## Crystals that contain potassium, calculated band gap and effective electron mass

Below are band gap and effective electron mass of 7 crystals that contain potassium. All values were calculated with r2SCAN+SOC in the unnamed plane-wave code.

```
crystal           band gap (eV)  electron mass (mₑ)
KYF4 (R-3m)               7.976               0.568
K2GaBO4 (F-43m)           4.211               0.438
K2ScBO4 (F-43m)           3.621               0.471
K2InBO4 (F-43m)           2.686               0.413
KBiO2 (R-3m)              0.861               0.366
KHf2BiO6 (Fm-3m)          0.794               0.346
KZr2BiO6 (Fm-3m)          0.696               0.349
```

- Where the band gap is larger, the effective electron mass is usually larger too.
- The trend fails for K2GaBO4 against K2ScBO4. Band gap: 4.211 eV and 3.621 eV. Effective electron mass: 0.438 mₑ and 0.471 mₑ. So K2GaBO4 has the larger band gap, yet its effective electron mass is smaller.
- 3 crystals here contain bismuth. Their band gap averages 0.784 eV, against 4.623 eV for the others.
- The largest band gap belongs to KYF4 (7.976 eV), the smallest to KZr2BiO6 (0.696 eV).